Band gaps for a set of crystals of three elements

For 8 crystals of three elements we computed the band gaps at the LDA level in GPAW. The results are given in the following table. The crystal structures used here had been relaxed beforehand with PBE. The mean atomic mass column is derived from the formula alone and is not part of the computed results. Measured band gaps are usually larger than those calculated with LDA.

| crystal | mean atomic mass (u) | band gap (eV) |
|---|---|---|
| Ba3TiO5 (I4/mcm) | 60.0 | 2.68 |
| ZrSi5N8 (Pm) | 24.6 | 2.48 |
| Ca3Al2N4 (C2/c) | 25.6 | 2.46 |
| AlH3Se3 (P2_12_12_1) | 38.1 | 1.53 |
| AlSb3As4 (Pmm2) | 86.5 | 0.00 |
| Li2In3Ag3 (Cm) | 85.2 | 0.00 |
| CaPd2Ge2 (I4/mmm) | 79.6 | 0.00 |
| CoMoGe (P-62m) | 75.8 | 0.00 |

The band gap and the mean atomic mass mostly move in opposite directions here. A crystal with a larger band gap usually has a lower mean atomic mass. One exception is Ba3TiO5 compared with Ca3Al2N4: Ba3TiO5 has the larger band gap of the two (2.68 eV against 2.46 eV), yet its mean atomic mass is higher (60.0 u against 25.6 u).